### Table of minimum direct gaps for crystals that contain scandium

This table holds calculated values of the minimum direct gaps for 14 crystals that contain scandium. The calculations were done in GPAW at the LDA level. We take the crystal structures as relaxed earlier with PBEsol. The mean atomic mass is not a calculated result. It follows directly from the chemical formula.

\begin{tabular}{lrrr}
\hline
crystal & structure & mean atomic mass (u) & minimum direct gap (eV) \\
\hline
NaScTi2O6 & Fm-3m & 25.97 & 1.164 \\
KScTi2O6 & I-42m & 27.58 & 2.030 \\
KScO2 & R-3m & 29.01 & 4.014 \\
Y2ScAl3N6 & P3m1 & 32.31 & 2.433 \\
ScAlGaInO6 & Cm & 35.25 & 2.462 \\
Ca2ScTaO6 & Pmm2 & 40.21 & 2.906 \\
Sc2InN3 & Immm & 41.13 & 1.560 \\
Sc2InN3 & P3m1 & 41.13 & 1.703 \\
SrSc2HfO6 & Imm2 & 45.20 & 3.817 \\
ScInCdO4 & R3m & 48.03 & 1.230 \\
Sr2ScTaO6 & Pmm2 & 49.71 & 1.431 \\
ScGaIn2N4 & P3m1 & 50.04 & 0.950 \\
NaScHf2O6 & Pmm2 & 52.09 & 3.357 \\
Ba2ScTaO6 & Pmm2 & 59.66 & 1.204 \\
\hline
\end{tabular}

- We find no clear connection between the mean atomic mass and the minimum direct gap in these crystals.
- For the 5 crystals that contain indium, the mean minimum direct gap comes to 1.581 eV. The remaining crystals average 2.484 eV.
- For the minimum direct gap, the two extremes are KScO2, at 4.014 eV, and ScGaIn2N4, at 0.950 eV.
- Consider Ca2ScTaO6 2.906 eV, Sr2ScTaO6 1.431 eV, Ba2ScTaO6 1.204 eV. Here a single element is replaced by the one below it in the same group, and each time the minimum direct gap decreases.